# Minimum optical phonon frequency, shear modulus and mean nearest-neighbour distance across crystals that contain nitrogen

This table covers 10 crystals that contain nitrogen. It shows minimum optical phonon frequency, shear modulus and mean nearest-neighbour distance. These were computed with MACE-MPA-0, using MACE.

| crystal | min. optical phonon at Γ (cm⁻¹) | shear modulus (GPa) | mean nearest-neighbour distance (Å) |
|---|---|---|---|
| TiNbCr2N2 (P4mm) | 120.4 | 128.1 | 2.014 |
| ZrHfCN (P2_1/m) | 109.0 | 175.6 | 2.290 |
| B3AsPN (Cm) | 136.8 | 96.5 | 1.759 |
| Al3GaInN5 (R3m) | 75.8 | 91.2 | 1.925 |
| Si3N4 (P6_3/m) | 177.1 | 127.0 | 1.742 |
| Sc2GaAsN4 (Pm) | 81.9 | 31.6 | 1.958 |
| GaBPN (P3m1) | 124.4 | 59.8 | 1.801 |
| HfTi5N6 (P-6m2) | 83.2 | 173.0 | 2.132 |
| Ti4In2NO (P-3m1) | 62.0 | 69.4 | 2.322 |
| Hf5GeN8 (F-43m) | 40.6 | 95.0 | 2.051 |

Mean nearest-neighbour distance and minimum optical phonon frequency tend to move in opposite directions. Where the mean nearest-neighbour distance is larger, the minimum optical phonon frequency is usually lower. The tendency does not hold for ZrHfCN and Al3GaInN5. The mean nearest-neighbour distance is 2.290 Å for ZrHfCN and 1.925 Å for Al3GaInN5. The minimum optical phonon frequency is 109.0 cm⁻¹ for ZrHfCN and 75.8 cm⁻¹ for Al3GaInN5, so higher for ZrHfCN. The minimum optical phonon frequency ranges from 40.6 cm⁻¹ for Hf5GeN8 to 177.1 cm⁻¹ for Si3N4.

Not all of these crystals need to exist in practice. Calculations like these do not settle that, and some are only on paper.